Mean nearest-neighbour distance and surface energy of films that contain oxygen

Each row is one of 8 films that contain oxygen, and the columns give its mean nearest-neighbour distance and surface energy as calculated with PET-MAD-S 1.6 using UPET.

| crystal | crystal structure | film | mean nearest-neighbour distance (Å) | surface energy (J/m²) |
|---|---|---|---|---|
| SrCaTi2O6(100) | I-42m | 5.4 Å | 1.9501 | 1.028 |
| ThSO(100) | P4/nmm | 9.8 Å | 2.5091 | 1.179 |
| CaO(110) | rock salt | 10.2 Å | 2.2836 | 1.691 |
| SiO2(110) | C222_1 | 4.4 Å | 1.6228 | 0.655 |
| ZrHfO4(010) | Pmmn | 3.6 Å | 1.9919 | 1.102 |
| LaYV2O8(100) | I-4m2 | 7.3 Å | 1.8050 | 0.547 |
| BaWO4(001) | I4_1/a | 9.7 Å | 1.9384 | 0.466 |
| MgWO4(110) | I4_1/amd | 4.8 Å | 1.8377 | 0.640 |

Start with the extremes: the mean nearest-neighbour distance is largest for ThSO(100), at 2.5091 Å, and smallest for SiO2(110), at 1.6228 Å. Compare the surface energy and mean nearest-neighbour distance columns: a higher surface energy tends to go with a larger mean nearest-neighbour distance. One pair that goes against it is SiO2(110) (surface energy 0.655 J/m², mean nearest-neighbour distance 1.6228 Å) and BaWO4(001) (surface energy 0.466 J/m², mean nearest-neighbour distance 1.9384 Å). SiO2(110) has the higher surface energy, yet its mean nearest-neighbour distance is smaller.